For 10 crystals of space group Pmn2_1, the minimum direct gaps were calculated with PBE0@PBE, using GPAW, and are given below. The crystal structures had been relaxed with r2SCAN before these calculations. Unlike the other columns, the mean atomic mass followed directly from the chemical formula.

```
crystal    mean atomic mass (u)  minimum direct gap (eV)
AlSbAs2                    74.6                    2.123
AlInAs2                    72.9                    2.050
ZnCdTe2                   108.2                    2.348
GaAlAs2                    61.6                    2.659
Ga2SeS                     62.6                    3.126
Cd2TeSe                   107.8                    1.746
TaNbO5                     50.6                    5.453
InHO2                      37.0                    4.210
ZnAg2SnS4                  66.0                    2.199
Ag3PS4                     60.4                    3.012
```

No crystal in the table had a minimum direct gap above that of TaNbO5, which was 5.453 eV, or below that of Cd2TeSe, which was 1.746 eV. Crystals with a higher mean atomic mass mostly had a smaller minimum direct gap. ZnCdTe2 and AlInAs2 went against this. With a mean atomic mass of 108.2 u, ZnCdTe2 exceeded AlInAs2, at 72.9 u, yet the minimum direct gap of ZnCdTe2 was 2.348 eV and thus larger than the 2.050 eV of AlInAs2.